The table below lists the band gap, bulk modulus and Debye temperature of 10 crystals that contain antimony, calculated with PBEsol in the unnamed code.

```
crystal      structure  band gap (eV)  bulk modulus (GPa)  elastic Debye temperature (K)
B6Sb5P            P31m          0.696              114.84                            522
Al4SbAs2P         P3m1          0.495               68.91                            365
Al3InSbAsP2       Pmm2          0.711               68.72                            346
Al2InSbP2         P3m1          0.509               66.31                            333
Ga4SbAs3         P-43m          0.000               63.16                            305
AlGaSbAs          P3m1          0.000               59.48                            295
Al2Ga2Sb3As        R3m          0.279               56.37                            284
GaIn5SbAs5        P3m1          0.000               53.77                            233
In3Sb2P           Imm2          0.000               48.98                            218
AlIn2Sb3          Imm2          0.206               46.07                            218
```

For the 5 crystals that contain phosphorus, the mean band gap is 0.482 eV, and for all the others it is 0.097 eV. We can see a general tendency here: where the band gap is larger, the Debye temperature is mostly higher as well. The tendency does not hold for AlIn2Sb3 and Ga4SbAs3. With a larger band gap (0.206 eV against 0.000 eV), AlIn2Sb3 still has a lower Debye temperature (218 K against 305 K). Calculations with PBEsol usually underestimate band gaps compared with measurement.